**Mean nearest-neighbour distance, elastic constant C44 and density of crystals that contain silver**

For 14 crystals that contain silver, the mean nearest-neighbour distance, elastic constant C44 and density were calculated with PET-OMat-S, using UPET. The results are gathered in the table below. The mean atomic mass in the table is not a result of the calculations. It follows directly from the formula.

```
crystal       structure  mean nearest-neighbour distance (Å)  mean atomic mass (u)  C44 (GPa)  density (g/cm³)
Ag2AuSn           P-6m2                                 2.94                132.85          6            11.05
In3Ag2Au3Pd4      P-3m1                                 2.79                131.40         14            12.28
In3Ag5            P-3m1                                 2.97                110.48          6             8.66
Ag5Sn               R32                                 2.96                109.68         22             9.71
GaAgTe2           I-42d                                 2.71                108.20         21             5.66
AgMo3             Pm-3n                                 2.60                 98.93         21            10.25
Cs2InAgBr6        Fm-3m                                 3.00                 96.79         10             4.56
NiAgRu2          P4/mmm                                 2.62                 92.18        114            10.99
Mn2GaAg4Si         R-3m                                 2.76                 79.90          8             8.09
Li2AgAu         Heusler                                 2.73                 79.68         33             8.49
Al2AgAsSe2        I-4m2                                 2.49                 65.78         28             4.41
Co10NiAg           P3m1                                 2.46                 62.99         58             9.13
AlFeNiAg          F-43m                                 2.61                 62.35         57             7.52
Al3NiAg2         P4/mmm                                 2.67                 59.23         21             6.51
```

- Among the crystals, 4 contain nickel. Their mean elastic constant C44 is 62 GPa, against 17 GPa for the other crystals.
- There is a tendency in the table for the mean nearest-neighbour distance to be smaller where the elastic constant C44 is higher.
- The tendency is not without exceptions. Compare Li2AgAu with AgMo3: the elastic constant C44 of Li2AgAu, 33 GPa, is higher than the 21 GPa of AgMo3, and yet the mean nearest-neighbour distance of Li2AgAu, 2.73 Å, is larger than that of AgMo3, 2.60 Å.

Calculations of this kind do not tell us whether all of these crystals can actually be made, and some of them exist only on paper.